**Computed density and volume per atom across crystals that contain aluminium**

I run PET-OMat-S calculations in UPET 0.3.1 for 12 crystals that contain aluminium, and the table shows the resulting density and volume per atom. The mean atomic mass is not a calculated result. It follows from the formula alone.

```
crystal        structure  density (g/cm³)  volume per atom (Å³)  mean atomic mass (u)
AlGa3In2Sb6           Cm             5.14                  32.2                  99.7
AlSb2As3            P3m1             4.26                  32.2                  82.5
Al2GaInTe3Se        Immm             5.62                  25.8                  87.5
Al4SeS3               Pm             2.40                  24.5                  35.4
AlIn2B2P5            R3m             3.78                  19.0                  43.3
Ta3Al5              Pmmm             8.58                  16.4                  84.7
AlGa2In9N12         P31m             6.35                  14.9                  57.0
Al3Co2Ag2             Cm             6.69                  14.7                  59.2
Mn4Al8Co2CuAu       Fmmm             6.41                  13.2                  50.9
YAlBN3              P3m1             4.06                  11.5                  28.1
Li2AlFeO4         Pmn2_1             3.08                  10.8                  20.1
AlFe2B2             Cmmm             5.88                   9.0                  32.1
```

The volume per atom and the mean atomic mass mostly go together. A larger volume per atom usually comes with a higher mean atomic mass. Compare Al4SeS3 with Al3Co2Ag2. The volume per atom is 24.5 Å³ for Al4SeS3 and 14.7 Å³ for Al3Co2Ag2. The mean atomic mass is 35.4 u and 59.2 u. So Al4SeS3 has the larger volume per atom and yet the lower mean atomic mass. Averaged over the crystals that contain gallium, 3 in all, the volume per atom is 24.3 Å³. For the rest it is 16.8 Å³.